**Effective hole mass, formation energy and mean nearest-neighbour distance of crystals that contain tellurium**

For 8 crystals that contain tellurium, the table gives the effective hole mass, formation energy and mean nearest-neighbour distance as calculated with rVV10 in the unnamed code.

| crystal | structure | hole mass (mₑ) | formation energy (eV/atom) | mean nearest-neighbour distance (Å) |
|---|---|---|---|---|
| ScSbTe2Se | R3m | 0.238 | -0.6762 | 2.892 |
| Mo5Te2Se8 | Cm | 1.085 | -0.5025 | 2.591 |
| Ga4Te3S | Cm | 0.331 | -0.4031 | 2.544 |
| Ge3Sn2Pb3Te2Se6 | Cm | 0.464 | -0.3371 | 2.766 |
| SiTeS | Ima2 | 0.864 | -0.3186 | 2.298 |
| W3Te4S2 | P1 | 1.141 | -0.2619 | 2.584 |
| Ge4SnTe4S | R3m | 0.287 | -0.2091 | 2.854 |
| Si2Te3S | Cm | 1.235 | -0.1301 | 2.371 |

The table places Si2Te3S at one end of the effective hole mass range, with 1.235 mₑ, and ScSbTe2Se at the other, with 0.238 mₑ. As a rule, where the mean nearest-neighbour distance is larger, the effective hole mass is smaller. One departure is seen for Mo5Te2Se8, whose mean nearest-neighbour distance of 2.591 Å is larger than the 2.544 Å of Ga4Te3S, while its effective hole mass of 1.085 mₑ is larger than the 0.331 mₑ of Ga4Te3S.